## Table of work function, maximum atomic spin moment and density of states near the Fermi level for films with (110) faces that contain nickel

Below you will find 9 films with (110) faces that contain nickel, each with its work function, maximum atomic spin moment and density of states near the Fermi level as calculated in SIESTA 5.4.2 with PBE. The structures were not relaxed with the same method. That step had been done with PBEsol beforehand.

```
crystal	crystal structure	film	work function (eV)	max. spin moment of an atom (μB)	DOS within 0.2 eV of the Fermi level (states/eV per atom)
TiNi2W(110)	P4/mmm	7.5 Å	3.555	0.001	1.2
VNiP(110)	half-Heusler	3.8 Å	3.906	1.983	1.2
Fe3Ni2(110)	C2/m	7.5 Å	4.009	2.983	1.1
Mn2ZnNi(110)	P4/mmm	8.2 Å	4.128	3.777	0.6
ZnFeNi2(110)	Pmmm	4.1 Å	4.286	2.935	0.5
Fe2NiRu(110)	P4/mmm	8.4 Å	4.326	2.828	1.3
FeNi(110)	P4/mmm	3.5 Å	4.390	2.927	1.0
Fe2Co3Ni(110)	Pmm2	8.1 Å	4.696	2.854	1.1
Co2NiPd(110)	Pmmm	4.2 Å	4.937	1.865	1.2
```

Of the crystals in the table, Mn2ZnNi(110) has the largest maximum atomic spin moment (3.777 μB) and TiNi2W(110) the smallest maximum atomic spin moment (0.001 μB). On the whole, the density of states near the Fermi level goes down as the maximum atomic spin moment goes up: where the maximum atomic spin moment is larger, the density of states near the Fermi level is mostly lower.

Compare Fe2NiRu(110) with TiNi2W(110): the maximum atomic spin moment is 2.828 μB for Fe2NiRu(110) and 0.001 μB for TiNi2W(110), so Fe2NiRu(110) has the larger maximum atomic spin moment. Even so, its density of states near the Fermi level of 1.3 states/eV per atom is higher than the 1.2 states/eV per atom of TiNi2W(110). ZnFeNi2(110) and FeNi(110) have nearly the same maximum atomic spin moment (2.935 μB and 2.927 μB), but their density of states near the Fermi level differs clearly: 0.5 states/eV per atom against 1.0 states/eV per atom. The 5 crystals that contain iron have a mean maximum atomic spin moment of 2.905 μB, the others one of 1.907 μB.